Band gap, ionisation energy and electron affinity of films that contain nitrogen

Using Quantum ESPRESSO at the PW91 level, we calculated the band gap, ionisation energy and electron affinity of 8 films that contain nitrogen. The values are listed below. The geometries come from an earlier relaxation with PBE.

```
crystal         crystal structure                     film  band gap (eV)  ionisation energy (eV)  electron affinity (eV)
NbN(110)                   I4_1md                    5.1 Å            0.1                   3.042                     2.9
LuN(001)                        –  10 Å, Lu at the surface            0.4                   3.321                     3.0
Sc5AlN6(100)                 C2/m                   14.2 Å            0.2                   3.196                     3.0
Sc2AlN3(10-10)              P-3m1                   10.8 Å            0.9                   3.981                     3.0
MgSiN2(110)                 I-42d                    4.9 Å            2.0                   5.051                     3.1
LuScN2(001)                     –  10 Å, Sc at the surface            0.3                   3.985                     3.6
Si3N4(0001)                P6_3/m                    5.9 Å            2.2                   6.218                     4.0
In2PN(11-20)                 P3m1                    7.8 Å            0.6                   5.291                     4.7
```

On the whole, the electron affinity is larger where the ionisation energy is higher. The trend does not hold everywhere. Compare MgSiN2(110) and LuScN2(001), with an ionisation energy of 5.051 eV and 3.985 eV respectively. Although MgSiN2(110) has the higher ionisation energy, its electron affinity of 3.1 eV is smaller than the 3.6 eV found for LuScN2(001). In2PN(11-20) has the largest electron affinity in the table, at 4.7 eV, whereas the smallest electron affinity belongs to NbN(110), at 2.9 eV.